# Values of maximum atomic spin moment and density of states near the Fermi level for films that contain cobalt

The table lists the maximum atomic spin moment and density of states near the Fermi level of 14 films that contain cobalt, calculated with r2SCAN in the unnamed plane-wave code. The crystal structures had been relaxed beforehand with PBEsol.

```
crystal        crystal structure                     film  max. spin moment of an atom (μB)  DOS within 0.2 eV of the Fermi level (states/eV per atom)
CoNiPtRu(110)               P4mm                    5.6 Å                               2.1                                                        1.1
CoNiB(010)                  Ima2                    7.4 Å                               1.7                                                        0.6
MnCoNiPd(110)               Pmm2                    8.5 Å                               3.9                                                        0.6
FeCo(001)                      –   8 Å, Fe at the surface                               3.1                                                        0.6
FeCoNi(010)                 Imm2                    8.8 Å                               3.1                                                        0.9
TiAlCo(001)                    –   8 Å, Ti at the surface                               1.1                                                        0.7
Al2Co3Ag(001)                  –  12 Å, Ag at the surface                               1.7                                                        0.7
CoCu2(100)                  C2/m                   18.4 Å                               1.9                                                        0.6
Co3Ru4(11-20)               R-3m                    6.5 Å                               2.0                                                        1.2
CoRu2Sn(110)             Heusler                    6.5 Å                               2.4                                                        0.8
Al2CoCu(110)              P4/mmm                    4.0 Å                               1.3                                                        0.3
FeCoB2(100)                I-4m2                    5.8 Å                               2.2                                                        0.5
Co4Ru(001)                  C2/m                    5.3 Å                               2.0                                                        1.0
CoRh2Ru(100)                   –   8 Å, Ru at the surface                               2.1                                                        1.2
```

For the 5 crystals that contain ruthenium, the density of states near the Fermi level averages 1.1 states/eV per atom. The remaining crystals average 0.6 states/eV per atom. Across these crystals, the density of states near the Fermi level gives no clear indication of the maximum atomic spin moment.